### Crystals of space group Imm2: band gaps

Below are 8 crystals of space group Imm2. The band gaps in the table come from r2SCAN calculations run in GPAW. The crystal structures were relaxed with PBEsol beforehand, and these calculations use those geometries. The mean atomic mass is not a calculated result. It follows directly from the chemical formula.

```
crystal    band gap (eV)  mean atomic mass (u)
W3MoSi7Ge           0.00                 76.39
Si4GePb             0.21                 65.36
NbNiPt              0.00                115.56
VW3Si7Ge            0.00                 72.64
YScGaN3             1.38                 40.93
Ca2MgHgPd           0.00                 82.29
YScAlN3             0.98                 33.81
YScInN3             1.63                 48.45
```

- The band gap and the mean atomic mass tend to move in opposite directions in this table.
- Compare YScInN3 with YScAlN3: at 1.63 eV against 0.98 eV, the band gap of YScInN3 is larger, while its mean atomic mass of 48.45 u is higher than the 33.81 u of YScAlN3.
- Replacing one element by the next one down its group increases the band gap at each step: YScAlN3 0.98 eV, YScGaN3 1.38 eV, YScInN3 1.63 eV.